What follows is a table of gap between filled and empty levels and maximum shift of a host atom for 10 point defects in crystals that contain selenium, computed with rVV10 in the unnamed code.

```json
[
  {"crystal": "MoSeS", "crystal structure": "Pnma", "defect": "Se-on-S antisite, cell of 24 atoms", "gap between filled and empty levels (eV)": 0.800, "max. shift of a host atom (Å)": 0.04},
  {"crystal": "W4Se7S", "crystal structure": "Pm", "defect": "Se vacancy (site 5 of 7), cell of 23 atoms", "gap between filled and empty levels (eV)": 0.479, "max. shift of a host atom (Å)": 0.09},
  {"crystal": "Ge4Se3S", "crystal structure": "Pm", "defect": "Ge-on-S antisite, cell of 32 atoms", "gap between filled and empty levels (eV)": 0.299, "max. shift of a host atom (Å)": 0.27},
  {"crystal": "Ti2Sn3Se4S6", "crystal structure": "P3m1", "defect": "Se-on-S antisite (site 4 of 6), cell of 45 atoms", "gap between filled and empty levels (eV)": 0.156, "max. shift of a host atom (Å)": 0.05},
  {"crystal": "W2Mo2Se5S3", "crystal structure": "P3m1", "defect": "Se vacancy (site 1 of 5), cell of 35 atoms", "gap between filled and empty levels (eV)": 0.021, "max. shift of a host atom (Å)": 0.06},
  {"crystal": "GeSb2Te2Se2", "crystal structure": "–", "defect": "Sb-on-Ge antisite, sheet, cell of 28 atoms", "gap between filled and empty levels (eV)": 0.000, "max. shift of a host atom (Å)": 0.21},
  {"crystal": "Se", "crystal structure": "P3_121", "defect": "H interstitial, +3% biaxial strain in the (0001) plane, cell of 28 atoms", "gap between filled and empty levels (eV)": 0.000, "max. shift of a host atom (Å)": 0.50},
  {"crystal": "Ga4TeSe3", "crystal structure": "P3m1", "defect": "Ga vacancy (site 4 of 4), cell of 31 atoms", "gap between filled and empty levels (eV)": 0.000, "max. shift of a host atom (Å)": 1.27},
  {"crystal": "Bi4Te3Se3", "crystal structure": "R3m", "defect": "Se vacancy (site 1 of 3), cell of 29 atoms", "gap between filled and empty levels (eV)": 0.000, "max. shift of a host atom (Å)": 0.17},
  {"crystal": "PdSeS", "crystal structure": "P2_1/c", "defect": "Pd-on-Se antisite, cell of 24 atoms", "gap between filled and empty levels (eV)": 0.000, "max. shift of a host atom (Å)": 0.48}
]
```

The 6 crystals that contain sulfur have a mean gap between filled and empty levels of 0.292 eV, the others one of 0.000 eV. On the whole, the maximum shift of a host atom goes down as the gap between filled and empty levels goes up: where the gap between filled and empty levels is larger, the maximum shift of a host atom is mostly smaller. Compare the Se vacancy in W4Se7S with the Se-on-S antisite in Ti2Sn3Se4S6: the gap between filled and empty levels is 0.479 eV for the Se vacancy in W4Se7S and 0.156 eV for the Se-on-S antisite in Ti2Sn3Se4S6, so the Se vacancy in W4Se7S has the larger gap between filled and empty levels. Even so, its maximum shift of a host atom of 0.09 Å is larger than the 0.05 Å of the Se-on-S antisite in Ti2Sn3Se4S6. A further case is the Ge-on-S antisite in Ge4Se3S compared with the Se vacancy in W2Mo2Se5S3. Its gap between filled and empty levels is larger, 0.299 eV rather than 0.021 eV, while its maximum shift of a host atom is larger, 0.27 Å rather than 0.06 Å.